## Minimum direct gap, electron affinity and ionisation energy of films with (11-20) faces

The table contains 8 films with (11-20) faces together with their minimum direct gap, electron affinity and ionisation energy, which were calculated with PBE+D3 in CP2K. The atomic positions and cell shapes came from an earlier relaxation with PBE.

```
crystal          crystal structure             film  minimum direct gap (eV)  electron affinity (eV)  ionisation energy (eV)
La2SO2(11-20)                P-3m1            6.1 Å                     2.27                     1.7                     3.9
ZnCdTeSe(11-20)                R3m            4.4 Å                     2.15                     3.3                     5.5
ZnGeO3(11-20)                  R3c            5.1 Å                     1.38                     5.4                     6.8
Ge5Sn(11-20)                  P3m1  4.2 Å, H-capped                     1.98                     3.4                     5.0
Al5As4P(11-20)                 R3m            8.0 Å                     1.48                     4.1                     5.3
Al2O3(11-20)                  R-3c            9.6 Å                     3.18                     3.9                     7.0
ZnAlInO4(11-20)                R3m            8.2 Å                     1.66                     4.5                     6.1
AlInO3(11-20)                  R3c           10.4 Å                     1.72                     5.0                     6.7
```

At the top end, the minimum direct gap of Al2O3(11-20) was 3.18 eV. At the bottom end was ZnGeO3(11-20), with a minimum direct gap of 1.38 eV. When the crystals were compared, those with a larger minimum direct gap mostly had a smaller electron affinity. An exception to this was Al2O3(11-20): its minimum direct gap (3.18 eV) was larger than that of ZnCdTeSe(11-20) (2.15 eV), but its electron affinity (3.9 eV) was larger than that of ZnCdTeSe(11-20) (3.3 eV).